### Calculated transverse speed of sound, density and Poisson's ratio for crystals that contain zinc

This table holds the transverse speed of sound, density and Poisson's ratio of 13 crystals that contain zinc, calculated with MACE-MPA-0 in MACE 0.3.16.

| crystal | transverse speed of sound (km/s) | density (g/cm³) | Poisson's ratio |
|---|---|---|---|
| Mg3Zn2O5 (C2/m) | 4.3 | 4.776 | 0.2666 |
| Ta2ZnCdO7 (Imma) | 3.3 | 7.626 | 0.2709 |
| Zn2RhRu (Heusler) | 2.7 | 10.005 | 0.2942 |
| Zn7Se3S4 (R3m) | 2.5 | 4.499 | 0.3015 |
| ZnS (wurtzite) | 2.8 | 3.991 | 0.3039 |
| LiZn2O3 (C2/c) | 3.1 | 5.352 | 0.3070 |
| Sc3Zn2InO8 (R-3m) | 3.6 | 4.827 | 0.3125 |
| MgTi4ZnS8 (F-43m) | 2.9 | 3.334 | 0.3546 |
| Zn7CuO8 (Amm2) | 2.5 | 5.435 | 0.3720 |
| MgZn3Cd2O6 (P31m) | 2.3 | 5.429 | 0.3723 |
| MnZn2CdO4 (Pm) | 2.3 | 5.404 | 0.3820 |
| Zn3CuO4 (Cm) | 2.4 | 5.456 | 0.3858 |
| ZnCd3O4 (P-43m) | 1.8 | 6.168 | 0.4003 |

I get the highest Poisson's ratio for ZnCd3O4, at 0.4003, and the lowest Poisson's ratio for Mg3Zn2O5, at 0.2666. Sorting by Poisson's ratio roughly reverses the order by transverse speed of sound, since higher Poisson's ratios tend to come with lower transverse speeds of sound. One pair that does not fit is Sc3Zn2InO8 (Poisson's ratio 0.3125, transverse speed of sound 3.6 km/s) and Zn2RhRu (Poisson's ratio 0.2942, transverse speed of sound 2.7 km/s). The Poisson's ratio of Sc3Zn2InO8 is higher, and still its transverse speed of sound is higher.